## Calculated formation energy, mean nearest-neighbour distance, density of states near the Fermi level and minimum optical phonon frequency for crystals with the Heusler structure

For 8 crystals with the Heusler structure, the formation energy, mean nearest-neighbour distance, density of states near the Fermi level and minimum optical phonon frequency were calculated with PBE, using VASP. The results are given in the following table.

```
crystal  formation energy (eV/atom)  mean nearest-neighbour distance (Å)  DOS within 0.2 eV of the Fermi level (states/eV per atom)  min. optical phonon at Γ (cm⁻¹)
Zr2HfIn                       -0.05                                3.067                                                        1.5                           101.84
In2NiSn                        0.29                                3.061                                                        0.6                           -67.91
Zr2HfAl                       -0.10                                3.004                                                        1.4                           111.93
Zr2HfGa                       -0.11                                2.988                                                        1.3                           109.19
Li2MgSn                       -0.34                                2.893                                                        0.2                           136.00
NiAg2Sn                        0.17                                2.824                                                        0.5                            91.51
TiZn2Co                       -0.12                                2.592                                                        0.6                           158.47
Mn2FeSi                       -0.28                                2.424                                                        0.8                           250.44
```

The highest minimum optical phonon frequency in the table is that of Mn2FeSi, at 250.44 cm⁻¹, and the lowest is that of In2NiSn, at -67.91 cm⁻¹. A higher minimum optical phonon frequency mostly goes together with a lower formation energy in this table. Against the tendency, Zr2HfAl shows a higher minimum optical phonon frequency than Zr2HfGa (111.93 cm⁻¹ against 109.19 cm⁻¹) together with a higher formation energy (-0.10 eV/atom against -0.11 eV/atom). For the 3 entries that contain tin, the mean minimum optical phonon frequency comes to 53.20 cm⁻¹. The rest of the table averages 146.37 cm⁻¹. The series Zr2HfAl 111.93 cm⁻¹, Zr2HfGa 109.19 cm⁻¹, Zr2HfIn 101.84 cm⁻¹ replaces one element by the next heavier member of its group each time. The minimum optical phonon frequency decreases at every step.

In the phonon data tabulated below, imaginary frequencies appear with a negative sign. A structure with such a frequency is not stable in this form.